The table lists ionisation energy, electron affinity and minimum direct gap for 13 films that contain gallium, calculated with LDA in GPAW. Before these calculations, each structure was relaxed with PBE.

```
crystal          crystal structure                    film  ionisation energy (eV)  electron affinity (eV)  minimum direct gap (eV)
AlGaO3(10-11)                  R-3                   8.1 Å                    7.56                    5.01                      2.6
AlGa2As2P(010)                Imm2                  18.0 Å                    5.24                    4.31                      1.2
Ga2PN(11-20)                  P3m1                   5.3 Å                    5.63                    4.74                      1.1
GaCuS2(110)                  I-42d                   5.7 Å                    5.60                    4.52                      1.4
GaInN2(010)                 Pmc2_1                  17.7 Å                    5.45                    5.04                      0.5
Al2GaP3(100)                 I-4m2                   3.9 Å                    6.08                    3.93                      2.2
Ga2O3(0001)                   R-3c                   9.1 Å                    7.21                    4.65                      2.6
GaP(10-10)                wurtzite                   6.7 Å                    5.51                    3.98                      1.6
AlGaBiAs(11-20)                R3m                  10.8 Å                    4.73                    4.53                      0.2
GaInAsN(11-20)                P3m1                   7.4 Å                    4.87                    4.54                      0.6
GaSb(110)                        –  9 Å, Sb at the surface                    4.77                    4.32                      0.8
GaAlP2(11-20)                 P3m1                   9.7 Å                    5.80                    4.20                      1.7
GaInSb2(11-20)                 R3m                   9.1 Å                    4.66                    4.05                      0.7
```

By and large, the crystals with the higher ionisation energy are also those with the larger minimum direct gap. GaInN2(010) and GaSb(110) break the pattern. The ionisation energy of GaInN2(010) is higher (5.45 eV against 4.77 eV), but its minimum direct gap is smaller (0.5 eV against 0.8 eV). Ionisation energy barely separates GaInN2(010) from GaP(10-10) (5.45 eV, 5.51 eV). Minimum direct gap does: 0.5 eV against 1.6 eV.